**Computed values of band gap on the k-point mesh, net spin moment per atom and formation energy for crystals that contain vanadium**

VASP calculations at the PBE+U level were carried out for 7 crystals that contain vanadium, and the resulting band gap on the k-point mesh, net spin moment per atom and formation energy are tabulated below. Gaps under 0.1 eV are given as zero.

| crystal | gap on the k-point mesh (eV) | net moment per atom (μB) | formation energy (eV/atom) |
|---|---|---|---|
| V2CoAg2O7 (P-42_1m) | 2.09 | 0.250 | -1.65 |
| LaV4Ag3O12 (C2/m) | 0.00 | 0.008 | -2.08 |
| V5Zn3Fe4O16 (P-4m2) | 0.31 | 1.036 | -2.06 |
| YV2AgO6 (Pmn2_1) | 0.67 | 0.000 | -2.48 |
| SrCa2V2O8 (R-3m) | 3.52 | 0.000 | -3.00 |
| La2V3Tl2O10 (I4/mmm) | 0.98 | 0.176 | -2.68 |
| NaV2CuO6 (C2/c) | 1.03 | 0.000 | -2.11 |

Crystals with a higher formation energy tend to have a larger net spin moment per atom as well. An exception is formed by NaV2CuO6 and La2V3Tl2O10: the formation energy of NaV2CuO6 (-2.11 eV/atom) is higher than that of La2V3Tl2O10 (-2.68 eV/atom), yet its net spin moment per atom (0.000 μB) is smaller than that of La2V3Tl2O10 (0.176 μB). The formation energy of LaV4Ag3O12 (-2.08 eV/atom) is nearly the same as that of V5Zn3Fe4O16 (-2.06 eV/atom), but the net spin moment per atom differs clearly: 0.008 μB against 1.036 μB.